**Density and volume per atom across crystals that contain boron**

Below are 7 crystals that contain boron. The density and volume per atom in the table come from RPBE calculations run in ABINIT.

| crystal | structure | density (g/cm³) | volume per atom (Å³) |
|---|---|---|---|
| TiB2 | P6/mmm | 4.41 | 8.73 |
| ZrB12 | Fm-3m | 3.61 | 7.82 |
| YB12 | Fm-3m | 3.44 | 8.13 |
| NbB2 | P6/mmm | 6.74 | 9.41 |
| HfB12 | Fm-3m | 5.07 | 7.77 |
| B2PN | P3m1 | 3.11 | 8.90 |
| ScB12 | Fm-3m | 2.84 | 7.85 |

HfB12 sits at the low end with a volume per atom of 7.77 Å³, and NbB2 at the high end with 9.41 Å³. Sorting by density does not put the volume per atom in any recognizable order. Mean atomic mass in u divided by volume per atom in Å³, times 1.6605, gives the density in g/cm³.